## Outward shift of the neighbours, gap between filled and empty levels, defect formation energy and maximum shift of a host atom of point defects in crystals that contain germanium

In this section we compare 10 point defects in crystals that contain germanium. With PBE in the unnamed plane-wave code, we calculate their outward shift of the neighbours, gap between filled and empty levels, defect formation energy and maximum shift of a host atom, which the table lists.

| crystal | crystal structure | defect | mean outward shift of neighbours (Å) | gap between filled and empty levels (eV) | defect formation energy (eV) | max. shift of a host atom (Å) |
|---|---|---|---|---|---|---|
| Si8Ge3Sn | Cm | Si vacancy (site 5 of 8), cell of 23 atoms | −0.6 | 0.00 | 1.7 | 2.107 |
| Hg4GeSnSe8 | C2 | Ge-on-Se antisite (site 1 of 4), cell of 28 atoms | −0.3 | 0.25 | 1.2 | 1.373 |
| Si3Ge2 | Imm2 | Si vacancy (site 1 of 6), cell of 29 atoms | −0.2 | 0.00 | 3.5 | 0.233 |
| Si3Ge4Sn | P-4m2 | Ge-on-Sn antisite, cell of 32 atoms | −0.1 | 0.22 | −0.2 | 0.125 |
| Ge2SiN4 | Cc | Si-on-Ge antisite (site 2 of 2), cell of 28 atoms | −0.1 | 2.37 | −2.3 | 0.104 |
| ZrGeTe4 | Cmc2_1 | Ge-on-Zr antisite, cell of 36 atoms | 0.0 | 0.00 | 3.6 | 0.512 |
| Si3GeO8 | Cmmm | Ge-on-Si antisite (site 1 of 2), cell of 48 atoms | 0.1 | 3.49 | 3.2 | 0.083 |
| SiGeO4 | Cmmm | Ge-on-Si antisite, cell of 48 atoms | 0.1 | 2.66 | 3.0 | 0.085 |
| Mg2SiGeO6 | R3 | Ge-on-Si antisite, cell of 40 atoms | 0.1 | 4.34 | 3.0 | 0.105 |
| Ti3GeO8 | P2/m | Ti vacancy (site 2 of 2), cell of 47 atoms | 0.2 | 0.00 | 14.1 | 0.203 |

As a rule, the table shows a smaller gap between filled and empty levels for crystals whose maximum shift of a host atom is larger. The trend breaks for the Ge-on-Se antisite in Hg4GeSnSe8 and the Ti vacancy in Ti3GeO8. Although the maximum shift of a host atom of the Ge-on-Se antisite in Hg4GeSnSe8 is larger (1.373 Å, compared with 0.203 Å for the Ti vacancy in Ti3GeO8), the gap between filled and empty levels of the Ge-on-Se antisite in Hg4GeSnSe8 is larger (0.25 eV, compared with 0.00 eV). We find a further exception in the Ge-on-Si antisite in Mg2SiGeO6 and the Ge-on-Si antisite in SiGeO4. Although the Ge-on-Si antisite in Mg2SiGeO6 has the larger maximum shift of a host atom (0.105 Å for the Ge-on-Si antisite in Mg2SiGeO6, 0.085 Å for the Ge-on-Si antisite in SiGeO4), its gap between filled and empty levels of 4.34 eV is larger than the 2.66 eV of the Ge-on-Si antisite in SiGeO4. The maximum shift of a host atom is almost the same for the Si-on-Ge antisite in Ge2SiN4 (0.104 Å) and the Ge-on-Si antisite in Mg2SiGeO6 (0.105 Å). Their gaps between filled and empty levels, 2.37 eV and 4.34 eV, are clearly different. If we split the table, the 3 crystals that contain tin reach a mean maximum shift of a host atom of 1.202 Å, and the rest reach 0.189 Å.